**Calculated Poisson's ratio, minimum optical phonon frequency and band gap for crystals of space group C2 that contain phosphorus**

We now look at 10 crystals of space group C2 that contain phosphorus. Their Poisson's ratio, minimum optical phonon frequency and band gap, as given below, come from PBEsol calculations carried out in the unnamed code.

| crystal | Poisson's ratio | min. optical phonon at Γ (cm⁻¹) | band gap (eV) |
|---|---|---|---|
| GaPSe2S2 | 0.2233 | 54 | 1.52 |
| AlGaP2Se8 | 0.2439 | 39 | 0.87 |
| Cd2Si2AsP3 | 0.2909 | 58 | 1.16 |
| Cd2Ge2AsP3 | 0.2867 | 54 | 0.52 |
| Ga3AsP2O12 | 0.2233 | 48 | 3.82 |
| Cd2Sn2AsP3 | 0.3008 | 51 | 0.15 |
| AlGaP2S8 | 0.2062 | 57 | 1.82 |
| AlPSe2S2 | 0.2333 | 59 | 1.47 |
| Nb3AsP2 | 0.2604 | 133 | 0.00 |
| ScPSe2S2 | 0.2667 | 58 | 0.84 |

- The Poisson's ratio ranges from 0.2062 for AlGaP2S8 up to 0.3008 for Cd2Sn2AsP3.
- Crystals with a higher Poisson's ratio mostly have a smaller band gap, although this is a tendency rather than a strict rule.
- Compare Cd2Si2AsP3 with Nb3AsP2. Although the Poisson's ratio of Cd2Si2AsP3 (0.2909) is higher than that of Nb3AsP2 (0.2604), the band gap of Cd2Si2AsP3 (1.16 eV) is larger than that of Nb3AsP2 (0.00 eV).
- For Cd2Si2AsP3 0.2909, Cd2Ge2AsP3 0.2867, Cd2Sn2AsP3 0.3008, which differ only in one element from the same group, there is no consistent rise or fall in the Poisson's ratio.
- The 3 crystals that contain cadmium have a mean Poisson's ratio of 0.2928, while the others have a mean of 0.2367.